### Calculated minimum optical phonon frequency and Poisson's ratio of crystals that contain zirconium

Below are 18 crystals that contain zirconium. For each, the minimum optical phonon frequency and Poisson's ratio were calculated. The calculations used r2SCAN in VASP.

| crystal | structure | min. optical phonon at Γ (cm⁻¹) | Poisson's ratio |
|---|---|---|---|
| ZrHfC2 | P4/mmm | 179 | 0.20 |
| ZrSiS | P4/nmm | 131 | 0.21 |
| ZrV3C4 | Pm-3m | 165 | 0.22 |
| LuZrHf2 | Pmm2 | 75 | 0.24 |
| ZrFe2Sn | Heusler | 206 | 0.24 |
| YZrHf2 | Pmm2 | 74 | 0.24 |
| ZrHfN2 | P4/mmm | 176 | 0.25 |
| ZrPdSi | Pnma | 105 | 0.26 |
| ZrAl | P4/mmm | 243 | 0.27 |
| ZrCoAs | half-Heusler | 218 | 0.27 |
| ZrO2 | P2_1/c | 103 | 0.29 |
| ZrCo2 | cubic Laves | 114 | 0.30 |
| ZrO2 | fluorite | 244 | 0.31 |
| ZrPtGe | half-Heusler | 174 | 0.32 |
| ZrW2 | cubic Laves | 141 | 0.32 |
| ZrCr2 | cubic Laves | 186 | 0.38 |
| Zr2N2O | I4/mmm | 168 | 0.38 |
| ZrCdCu2Se4 | I-42m | 44 | 0.40 |

The Poisson's ratio is highest for ZrCdCu2Se4 and lowest for ZrHfC2. The values are 0.40 and 0.20. The minimum optical phonon frequency and the Poisson's ratio are not clearly related here. The mean Poisson's ratio is 0.23 for the 4 crystals that contain hafnium. It is 0.30 for the remaining ones.